Survey of crystals of space group P4/nmm with respect to lattice parameter a and basal-plane thermal expansion coefficient at 300 K

The table below lists the lattice parameter a and basal-plane thermal expansion coefficient at 300 K of 14 crystals of space group P4/nmm, calculated with PET-OMAD-S in UPET. The mean atomic mass listed in the table is not a result of the calculations but follows directly from the chemical formula.

```
crystal  mean atomic mass (u)   a (Å)  basal-plane thermal expansion coefficient at 300 K (×10⁻⁶/K)
LiBeP                   15.64  3.5819                                                         18.08
LiBeAs                  30.29  3.7122                                                         18.82
NaLiSe                  36.30  4.1707                                                         24.60
NaZnP                   39.78  4.0048                                                         25.26
LiBeSb                  45.90  4.0134                                                         20.70
KLiTe                   57.88  4.7707                                                         21.64
PbClF                   87.22  4.0707                                                         33.51
BaHI                    88.41  4.6755                                                         16.58
KCdSb                   91.09  4.7544                                                         31.70
TaSiAs                  94.65  3.4790                                                          8.85
HfGeSe                 110.03  3.6738                                                         10.65
KCdBi                  120.16  4.8481                                                         42.04
HfSnSe                 125.39  3.9064                                                         13.77
WMo                    139.90  3.1422                                                          5.23
```

In general, the basal-plane thermal expansion coefficient at 300 K is larger where the lattice parameter a is larger, with some exceptions. The tendency does not hold for KLiTe and PbClF: with 4.7707 Å the lattice parameter a of KLiTe is larger than the 4.0707 Å of PbClF, while the basal-plane thermal expansion coefficient at 300 K of KLiTe, 21.64 ×10⁻⁶/K, is smaller than that of PbClF, 33.51 ×10⁻⁶/K.